Calculated defect formation energy and density of states near the Fermi level of tantalum vacancies in crystals that contain carbon

The table below lists the defect formation energy and density of states near the Fermi level of 9 tantalum vacancies in crystals that contain carbon, all calculated with PBEsol in VASP 6.6.1.

```
crystal   crystal structure                                                                  defect  defect formation energy (eV)  DOS within 0.4 eV of the Fermi level (states/eV per atom)
TaNbCN                 P3m1                                            Ta vacancy, cell of 35 atoms                         2.584                                                       0.53
Ta2C              CdI2 type  Ta vacancy, −1.5% biaxial strain in the (0001) plane, cell of 26 atoms                         4.321                                                       0.39
Ta4C3                   R3m                              Ta vacancy (site 4 of 4), cell of 27 atoms                         4.479                                                       0.39
Ta2NbC3               P-3m1                                            Ta vacancy, cell of 23 atoms                         4.715                                                       0.29
ScTaInC               P-6m2                                            Ta vacancy, cell of 31 atoms                         4.980                                                       0.51
HfTaCN                   Cm                              Ta vacancy (site 2 of 3), cell of 23 atoms                         5.204                                                       0.29
Hf2Ta3C5               C2/m                              Ta vacancy (site 2 of 2), cell of 29 atoms                         5.807                                                       0.22
HfTaC2                 R-3m                                            Ta vacancy, cell of 27 atoms                         6.635                                                       0.24
ZrTaC2                 R-3m                                            Ta vacancy, cell of 27 atoms                         6.886                                                       0.26
```

There is a clear tendency here for a higher defect formation energy to come with a lower density of states near the Fermi level. The trend does not hold for the Ta vacancy in ZrTaC2 and the Ta vacancy in Hf2Ta3C5. With 6.886 eV against 5.807 eV, the Ta vacancy in ZrTaC2 is the one whose defect formation energy is higher, but its density of states near the Fermi level is higher (0.26 states/eV per atom against 0.22 states/eV per atom). Averaged over the 3 crystals that contain hafnium, the density of states near the Fermi level is 0.25 states/eV per atom. Averaged over all the others, it is 0.40 states/eV per atom. The Ta vacancy in TaNbCN has the highest density of states near the Fermi level in the table, at 0.53 states/eV per atom, and the Ta vacancy in Hf2Ta3C5 the lowest, at 0.22 states/eV per atom.

The defects here are neutral, and their energies refer to atoms exchanged with the pure elements.